### Crystals that contain gallium: volume per atom and formation energy

Each row is one of 11 crystals that contain gallium. The columns give volume per atom and formation energy. Every value was calculated with PET-OMat-S+D3(BJ), using UPET.

```json
[
  {"crystal": "GaIn4AsP4", "structure": "Cm", "volume per atom (Å³)": 24.93, "formation energy (eV/atom)": -0.2102},
  {"crystal": "Ga5As2P3", "structure": "R3m", "volume per atom (Å³)": 21.24, "formation energy (eV/atom)": -0.3501},
  {"crystal": "GaAlN2", "structure": "P-4m2", "volume per atom (Å³)": 10.96, "formation energy (eV/atom)": -1.0736},
  {"crystal": "Y2Sc2AlGaN6", "structure": "C2", "volume per atom (Å³)": 11.66, "formation energy (eV/atom)": -1.4715},
  {"crystal": "Ga3In2As5", "structure": "R3m", "volume per atom (Å³)": 25.21, "formation energy (eV/atom)": -0.2129},
  {"crystal": "Ga5InAs3P3", "structure": "P3m1", "volume per atom (Å³)": 22.42, "formation energy (eV/atom)": -0.2986},
  {"crystal": "Ga2Te3", "structure": "Cc", "volume per atom (Å³)": 30.80, "formation energy (eV/atom)": -0.2803},
  {"crystal": "Ga2Cu2SeS3", "structure": "C2", "volume per atom (Å³)": 19.16, "formation energy (eV/atom)": -0.5852},
  {"crystal": "Al5Ga3As8", "structure": "Cm", "volume per atom (Å³)": 22.84, "formation energy (eV/atom)": -0.3649},
  {"crystal": "GaInS2", "structure": "P-6m2", "volume per atom (Å³)": 23.84, "formation energy (eV/atom)": -0.6385},
  {"crystal": "Al2Ga3N5", "structure": "Cm", "volume per atom (Å³)": 11.07, "formation energy (eV/atom)": -0.9822}
]
```

The formation energy and the volume per atom tend to rise together. Crystals with a higher formation energy mostly have a larger volume per atom. Compare Ga5As2P3 with GaInS2. The formation energy of Ga5As2P3 is higher, at -0.3501 eV/atom against -0.6385 eV/atom. The volume per atom of Ga5As2P3 is smaller, at 21.24 Å³ against 23.84 Å³. This breaks the trend. Split the table by whether the crystals contain nitrogen. The 3 that do average 11.23 Å³ in volume per atom. The rest average 23.80 Å³. No crystal here exceeds Ga2Te3 in volume per atom, at 30.80 Å³. None falls below GaAlN2, at 10.96 Å³.